## Electron affinity, band gap and ionisation energy of films with (110) faces

Each row holds one of 13 films with (110) faces, together with its electron affinity, band gap and ionisation energy. The values come from revPBE calculations run in GPAW 26.7.0. For the crystal structures, a prior relaxation with PBE was used.

```
crystal       crystal structure                    film  electron affinity (eV)  band gap (eV)  ionisation energy (eV)
SrCO3(110)                 Pnma                  11.2 Å                   1.966          3.475                   5.441
CdTe(110)           zinc blende                   4.7 Å                   3.037          2.229                   5.266
GaP(110)            zinc blende                   3.9 Å                   3.575          1.992                   5.567
AlCuTe2(110)              I-42d                   4.3 Å                   3.248          1.950                   5.198
SiO2(110)                C222_1                  13.2 Å                   4.311          1.686                   5.997
CdSe(110)           zinc blende                   6.6 Å                   4.042          1.526                   5.568
GaCuS2(110)               I-42d                   5.7 Å                   4.310          1.087                   5.397
CuBr(110)           zinc blende                  10.1 Å                   3.374          0.983                   4.358
SiGeSn2(110)               C2/m        12.2 Å, H-capped                   3.689          0.878                   4.568
CuInS2(110)               I-42d                   7.9 Å                   4.292          0.700                   4.992
GaSb(110)                     –  9 Å, Sb at the surface                   3.680          0.635                   4.315
Ga2SbP(110)                   –   9 Å, P at the surface                   4.320          0.418                   4.739
PbTe(110)             rock salt                  11.6 Å                   4.117          0.386                   4.503
```

At the top end of the ionisation energy range stands SiO2(110) with 5.997 eV. The bottom end is GaSb(110) with 4.315 eV. A larger band gap usually goes with a higher ionisation energy in this table, with some exceptions. One exception is CdTe(110): its band gap is larger than that of CdSe(110) (2.229 eV against 1.526 eV), yet its ionisation energy is lower, at 5.266 eV against 5.568 eV.